The table below lists minimum direct gap and effective electron mass for 6 crystals of space group Cmmm that contain oxygen, calculated with LDA in FLEUR. All calculations use structures relaxed previously with PBEsol.

```json
[
  {"crystal": "TiSiO4", "minimum direct gap (eV)": 1.00, "electron mass (mₑ)": 0.8},
  {"crystal": "NbBiO4", "minimum direct gap (eV)": 1.35, "electron mass (mₑ)": 0.5},
  {"crystal": "TaSbO4", "minimum direct gap (eV)": 0.82, "electron mass (mₑ)": 0.4},
  {"crystal": "SnTeO4", "minimum direct gap (eV)": 1.75, "electron mass (mₑ)": 0.4},
  {"crystal": "NbAsO4", "minimum direct gap (eV)": 0.58, "electron mass (mₑ)": 0.2},
  {"crystal": "SiGeSn2O8", "minimum direct gap (eV)": 1.37, "electron mass (mₑ)": 0.2}
]
```

In this set, effective electron mass does not follow minimum direct gap in any clear way. With minimum direct gap at 1.35 eV and 1.37 eV, NbBiO4 and SiGeSn2O8 are almost equal there, yet their effective electron mass differs: 0.5 mₑ against 0.2 mₑ.